**Defect formation energy, maximum shift of a host atom and outward shift of the neighbours across arsenic vacancies in crystals that contain arsenic**

This table covers 17 arsenic vacancies in crystals that contain arsenic. Its columns give the defect formation energy, maximum shift of a host atom and outward shift of the neighbours, computed with PET-MAD-S 1.6 using UPET 0.3.1.

| crystal | crystal structure | defect | defect formation energy (eV) | max. shift of a host atom (Å) | mean outward shift of neighbours (Å) |
|---|---|---|---|---|---|
| AlAs | rock salt | As vacancy, cell of 53 atoms | 0.14 | 0.226 | 0.226 |
| Ag3As | P6_3cm | As vacancy, cell of 23 atoms | 1.00 | 0.483 | −0.163 |
| NiAs2 | Pa-3 | As vacancy, cell of 23 atoms | 2.14 | 0.091 | 0.069 |
| Mo5As4 | I4/m | As vacancy, cell of 26 atoms | 2.19 | 0.137 | 0.020 |
| GaInAsN | P3m1 | As vacancy, cell of 35 atoms | 2.26 | 0.403 | −0.170 |
| Ga2InAs3 | Imm2 | As vacancy (next to 2 Ga and 2 In), cell of 29 atoms | 2.44 | 0.565 | −0.036 |
| BaRh2As2 | I4/mmm | As vacancy, cell of 24 atoms | 2.53 | 0.066 | −0.009 |
| GaB2As3 | Imm2 | As vacancy (3-fold site), cell of 29 atoms | 2.86 | 2.553 | 0.031 |
| AlIn5As6 | Cm | As vacancy (site 3 of 6), cell of 35 atoms | 2.96 | 0.608 | 0.071 |
| GaInAs2 | R3m | As vacancy (next to 3 Ga and 1 In), cell of 27 atoms | 3.03 | 0.810 | 0.117 |
| AlGa2Sb2As | Cm | As vacancy (site 2 of 2), cell of 35 atoms | 3.47 | 0.651 | 0.051 |
| Ta5As4 | I4/m | As vacancy, cell of 26 atoms | 3.54 | 0.104 | −0.015 |
| AlGa4As5 | Cm | As vacancy (site 3 of 5), cell of 29 atoms | 3.64 | 0.519 | −0.145 |
| ZrAs | P6_3/mmc | As vacancy (site 2 of 2), cell of 31 atoms | 3.89 | 0.141 | 0.125 |
| Al2GaAs3 | Imm2 | As vacancy (next to 3 Al and 1 Ga), cell of 29 atoms | 4.03 | 0.452 | −0.167 |
| Al6As5P | Cm | As vacancy (site 3 of 5), cell of 23 atoms | 4.12 | 0.529 | −0.119 |
| Sr2AsF | P4/mmm | As vacancy, −3% biaxial strain in the (001) plane, cell of 31 atoms | 4.81 | 0.064 | 0.033 |

Sorting by outward shift of the neighbours does not sort the defect formation energy. The two look unrelated in this set of crystals.